Fermi velocity and density of states near the Fermi level across crystals that contain titanium

Fermi velocity and density of states near the Fermi level, calculated with PBE in SIESTA 5.4.2, for 11 crystals that contain titanium. Values are below. Structures were relaxed beforehand with a different method, PBEsol. Mean atomic mass here is a formula value, not an output of the runs.

```
crystal            mean atomic mass (u)  mean Fermi velocity (×10⁵ m/s)  DOS within 0.2 eV of the Fermi level (states/eV per atom)
TiAl2Co (P4/mmm)                  40.19                            3.04                                                      0.872
TiVGe2 (Pmmm)                     61.02                            3.71                                                      0.715
LiTiPd2 (Heusler)                 66.91                            3.79                                                      0.851
TiAlNiAg (P4mm)                   60.35                            3.74                                                      0.818
TiW2 (CdI2 type)                 138.52                            3.78                                                      1.040
TiNbMo2 (Heusler)                 83.17                            5.11                                                      1.082
TiAlRu2 (P4/mmm)                  69.25                            3.89                                                      0.618
TiAlCoNi (P4mm)                   48.12                            2.70                                                      0.915
Ti2C (R-3m)                       35.91                            2.98                                                      0.607
TiAg (P4/nmm)                     77.87                            4.16                                                      0.561
TiWN2 (P3m1)                      64.93                            2.55                                                      0.218
```

Fermi velocity and mean atomic mass tend to rise together here. There are exceptions. Compare TiAl2Co and TiWN2. TiAl2Co has the higher Fermi velocity, 3.04 ×10⁵ m/s against 2.55 ×10⁵ m/s. But its mean atomic mass is lower, 40.19 u against 64.93 u. TiAlNiAg and TiW2 have nearly the same Fermi velocity (3.74 ×10⁵ m/s and 3.78 ×10⁵ m/s). Their mean atomic masses differ clearly: 60.35 u and 138.52 u.